The table below lists density of states near the Fermi level, surface energy and work function for 11 films that contain tantalum. All values are calculated, using PBEsol in VASP.

```
crystal	crystal structure	film	DOS within 0.2 eV of the Fermi level (states/eV per atom)	surface energy (J/m²)	work function (eV)
TaNb2CN2(010)	Imm2	8.8 Å	0.43	1.6	3.259
Zr4TaC5(110)	I4/mmm	9.2 Å	0.20	1.7	3.771
TaGa3(100)	I4/mmm	3.8 Å	0.92	1.8	4.023
ZrTa2C3(001)	I4/mmm	20.3 Å	0.34	1.9	3.744
TaSiGe(001)	C2	13.3 Å	0.54	2.2	4.479
TaN(10-10)	NiAs type	7.7 Å	0.41	2.5	3.997
Ta2W(010)	Fmmm	4.6 Å	1.27	2.9	4.743
Ta2RuW(110)	P4/mmm	11.2 Å	0.76	3.1	4.753
TaWMo3(010)	Cm	4.5 Å	1.13	3.1	4.554
Ta2B(001)	Pbcn	11.3 Å	0.59	3.1	3.793
HfTa4C5(100)	C2/m	4.6 Å	0.58	4.1	4.524
```

The density of states near the Fermi level ranges from 0.20 states/eV per atom for Zr4TaC5(110) to 1.27 states/eV per atom for Ta2W(010). Work function and density of states near the Fermi level tend to go together. Where the work function is larger, the density of states near the Fermi level is usually higher too. Zr4TaC5(110) and TaNb2CN2(010) go against this. Zr4TaC5(110) has the larger work function of the two (3.771 eV against 3.259 eV), but its density of states near the Fermi level is lower: 0.20 states/eV per atom against 0.43 states/eV per atom. Group the crystals by whether they contain tungsten. The 3 that do have a mean density of states near the Fermi level of 1.05 states/eV per atom. The others come to 0.50 states/eV per atom.